VASP calculations at the r2SCAN level were carried out for 14 indium-doped crystals, and the resulting maximum gap near the Fermi level, change in volume per atom and distance to the site's neighbours are tabulated below.

| crystal | crystal structure | defect | max. gap near the Fermi level (eV) | change in volume (%) | mean distance to neighbours (Å) |
|---|---|---|---|---|---|
| HfSnS4 | Imma | In-doped, cell of 24 atoms | 0.845 | 0.467 | 2.6291 |
| CdS | wurtzite | In-doped, cell of 36 atoms | 1.495 | 0.976 | 2.5595 |
| Cd6SeS5 | Cm | In-doped, cell of 36 atoms | 1.383 | 0.979 | 2.6027 |
| Ga6As5P | P3m1 | In-doped, cell of 36 atoms | 1.054 | 1.210 | 2.5712 |
| ZnCdHgTe3 | P3m1 | In-doped, cell of 24 atoms | 0.353 | 1.399 | 2.8752 |
| Ga2HgS4 | I-4 | In-doped, cell of 35 atoms | 1.940 | 1.493 | 2.5565 |
| SiGe | I2_12_12_1 | In-doped, cell of 32 atoms | 0.224 | 1.886 | 2.5626 |
| GaAl3N4 | Pmc2_1 | In-doped, cell of 32 atoms | 3.645 | 2.756 | 2.0976 |
| CaLiP | P-62m | In-doped, cell of 27 atoms | 0.860 | 2.793 | 3.1061 |
| NaLiGeTeO6 | R3 | In-doped, cell of 40 atoms | 3.399 | 3.132 | 2.1390 |
| Ge2SiN4 | spinel | In-doped, cell of 28 atoms | 1.517 | 3.141 | 2.1458 |
| SiC | P6_3mc | In-doped, cell of 32 atoms | 1.997 | 3.205 | 2.1191 |
| BAs | zinc blende | In-doped, cell of 54 atoms | 1.188 | 3.473 | 2.4014 |
| KAlSiO4 | P6_3 | In-doped, cell of 42 atoms | 4.589 | 4.801 | 2.0110 |

The change in volume per atom ranges from 0.467 % for In-doped HfSnS4 to 4.801 % for In-doped KAlSiO4. Where the distance to the site's neighbours is larger, the change in volume per atom is, as a rule, smaller. An exception is formed by In-doped CaLiP and In-doped CdS: the distance to the site's neighbours of In-doped CaLiP (3.1061 Å) is larger than that of In-doped CdS (2.5595 Å), yet its change in volume per atom (2.793 %) is larger than that of In-doped CdS (0.976 %). For the 4 crystals that contain sulfur, the change in volume per atom averages 0.979 %, whereas the remaining crystals average 2.780 %.